**Calculated minimum direct gaps for crystals of three elements**

For 10 crystals of three elements, minimum direct gaps were calculated with r2SCAN using VASP. The results are given below. Prior to these calculations, all structures were relaxed with PBEsol. The mean atomic mass follows from the chemical formula and is therefore not an output of the calculations.

| crystal | structure | minimum direct gap (eV) | mean atomic mass (u) |
|---|---|---|---|
| LiHF2 | I4/mcm | 9.1 | 11.5 |
| Cu2SiO3 | Cmc2_1 | 1.8 | 33.9 |
| Ca2Nb2O7 | Fd-3m | 2.0 | 34.4 |
| Al2AsP | I-42d | 1.8 | 40.0 |
| ScInO3 | R32 | 3.8 | 41.6 |
| HfMoO5 | C2 | 2.2 | 50.6 |
| YIn3N4 | Pmmm | 0.4 | 61.2 |
| LiSbTe2 | P-3m1 | 1.0 | 96.0 |
| Zn3CdTe4 | Pm | 1.6 | 102.4 |
| Ga2CdTe4 | I-4 | 1.6 | 108.9 |

The largest value of minimum direct gap is found for LiHF2, the smallest for YIn3N4. The two values are 9.1 eV and 0.4 eV. On the whole, minimum direct gap decreases as mean atomic mass increases. Entries with a higher mean atomic mass mostly show a smaller minimum direct gap. ScInO3 and Cu2SiO3 deviate from this tendency. ScInO3 has the higher mean atomic mass of the two (41.6 u against 33.9 u), yet its minimum direct gap is larger than that of Cu2SiO3 (3.8 eV against 1.8 eV).